We calculated the surface energy and work function of 12 films with (001) faces with PBEsol, using GPAW 26.7.0, and collect the values below.

```json
[
  {"crystal": "Hf2Ti3N5(001)", "crystal structure": "Immm", "film": "15.3 Å", "surface energy (J/m²)": 3.121, "work function (eV)": 3.613},
  {"crystal": "Ti2NbN3(001)", "crystal structure": "Immm", "film": "4.5 Å", "surface energy (J/m²)": 2.886, "work function (eV)": 3.434},
  {"crystal": "WSi2(001)", "crystal structure": "I4/mmm", "film": "7.8 Å", "surface energy (J/m²)": 2.741, "work function (eV)": 4.562},
  {"crystal": "Co2Si(001)", "crystal structure": "Pnma", "film": "7.0 Å", "surface energy (J/m²)": 2.602, "work function (eV)": 4.756},
  {"crystal": "CoIr2(001)", "crystal structure": "C2/c", "film": "8.6 Å", "surface energy (J/m²)": 2.574, "work function (eV)": 5.507},
  {"crystal": "ZrAs2(001)", "crystal structure": "Pnma", "film": "9.0 Å", "surface energy (J/m²)": 1.452, "work function (eV)": 4.331},
  {"crystal": "Al2Cu(001)", "crystal structure": "P2/m", "film": "13.1 Å", "surface energy (J/m²)": 1.083, "work function (eV)": 4.255},
  {"crystal": "Si(001)", "crystal structure": "I4_1/amd", "film": "10.5 Å", "surface energy (J/m²)": 0.999, "work function (eV)": 4.403},
  {"crystal": "YAs(001)", "crystal structure": "rock salt", "film": "14.6 Å", "surface energy (J/m²)": 0.774, "work function (eV)": 4.108},
  {"crystal": "Ba2BiSb2(001)", "crystal structure": "Immm", "film": "10.0 Å", "surface energy (J/m²)": 0.712, "work function (eV)": 1.504},
  {"crystal": "Mg2AgSn2(001)", "crystal structure": "I4_1/amd", "film": "15.7 Å", "surface energy (J/m²)": 0.583, "work function (eV)": 4.042},
  {"crystal": "AuPdSn6Bi2(001)", "crystal structure": "P2", "film": "5.9 Å", "surface energy (J/m²)": 0.393, "work function (eV)": 3.888}
]
```

The surface energy spans from 0.393 J/m² for AuPdSn6Bi2(001) to 3.121 J/m² for Hf2Ti3N5(001). We find no clear link between the work function and the surface energy for this set of crystals.